## Crystals that contain titanium: computed minimum optical phonon frequency, mean nearest-neighbour distance, formation energy and Debye temperature

The table summarizes the minimum optical phonon frequency, mean nearest-neighbour distance, formation energy and Debye temperature computed for 11 crystals that contain titanium, using the PET-OMat-S method as implemented in UPET 0.3.1.

| crystal | structure | min. optical phonon at Γ (cm⁻¹) | mean nearest-neighbour distance (Å) | formation energy (eV/atom) | elastic Debye temperature (K) |
|---|---|---|---|---|---|
| Ti8CN7 | Cmmm | 147.5 | 2.12 | −1.680 | 863.9 |
| HfTi3C4 | C2/m | 186.9 | 2.17 | −0.865 | 698.2 |
| Ti3Al2Mo3C4 | P3m1 | 65.2 | 2.22 | −0.508 | 627.9 |
| Hf3TiNb2N6 | P-3m1 | 72.0 | 2.22 | −1.532 | 518.7 |
| TiMoC | P3m1 | 191.6 | 2.12 | −0.513 | 513.2 |
| Ti2NbGe6 | C222 | 90.1 | 2.67 | −0.390 | 431.2 |
| TiCo2Mo | Cmmm | 46.5 | 2.61 | −0.115 | 380.8 |
| TiTaAlW | P4mm | 134.9 | 2.77 | −0.229 | 352.8 |
| Ti3Cu2Mo | P-3m1 | 93.8 | 2.66 | −0.096 | 308.1 |
| Ti4Pd7Ge6 | Im-3m | −75.2 | 2.62 | −0.524 | 287.1 |
| Ti2HgSn | Pmmm | 65.9 | 2.98 | −0.152 | 248.9 |

As a general tendency, crystals whose mean nearest-neighbour distance is larger also have a higher formation energy. This tendency is not followed by Hf3TiNb2N6 and TiMoC. Although the mean nearest-neighbour distance of Hf3TiNb2N6 is larger (2.22 Å against 2.12 Å), its formation energy of −1.532 eV/atom is lower than the −0.513 eV/atom of TiMoC.

A further exception was found for Ti2NbGe6 and TiCo2Mo. The larger mean nearest-neighbour distance was obtained for Ti2NbGe6 (2.67 Å against 2.61 Å), yet its formation energy (−0.390 eV/atom) is lower than that of TiCo2Mo (−0.115 eV/atom). The formation energies range from −1.680 eV/atom for Ti8CN7 to −0.096 eV/atom for Ti3Cu2Mo.

The occurrence of negative values among the tabulated phonon frequencies corresponds to imaginary modes, from which it is concluded that the structure is not stable in this form. The synthesisability of these crystals is not addressed by calculations of this type, and a number of them are purely hypothetical.